### Surface energy, band gap, electron affinity and ionisation energy of films that contain caesium

The table below gives surface energy, band gap, electron affinity and ionisation energy for 8 films that contain caesium. All values were obtained from PBE calculations carried out in Quantum ESPRESSO 7.5.

| crystal | crystal structure | film | surface energy (J/m²) | band gap (eV) | electron affinity (eV) | ionisation energy (eV) |
|---|---|---|---|---|---|---|
| Cs2LiCl3(110) | Cmcm | 4.2 Å | 0.121 | 4.5 | 1.4 | 5.9 |
| CsKBr2(11-20) | R-3m | 5.0 Å | 0.146 | 4.1 | 1.6 | 5.7 |
| Cs2GeF6(110) | Fm-3m | 9.7 Å | 0.138 | 5.8 | 2.2 | 8.1 |
| CsRbAu2Se2(010) | Amm2 | 10.8 Å | 0.139 | 1.5 | 2.5 | 4.0 |
| CsCdBr3(10-10) | P6_3/mmc | 20.5 Å | 0.064 | 3.0 | 2.9 | 5.8 |
| CsGeCl3(11-20) | R3m | 11.6 Å | 0.053 | 2.8 | 3.0 | 5.8 |
| Cs2SnCl6(111) | Fm-3m | 6.2 Å | 0.056 | 2.9 | 4.0 | 6.8 |
| CsSbF6(11-20) | R-3 | 12.2 Å | 0.070 | 5.0 | 4.4 | 9.4 |

The surface energy and the electron affinity broadly move in opposite directions: a higher surface energy usually goes with a smaller electron affinity. CsRbAu2Se2(010) runs against this trend. Its surface energy is higher than that of Cs2LiCl3(110) (0.139 J/m² against 0.121 J/m²), yet its electron affinity is larger (2.5 eV against 1.4 eV). Of all entries, CsSbF6(11-20) shows the largest electron affinity and Cs2LiCl3(110) the smallest, at 4.4 eV and 1.4 eV respectively.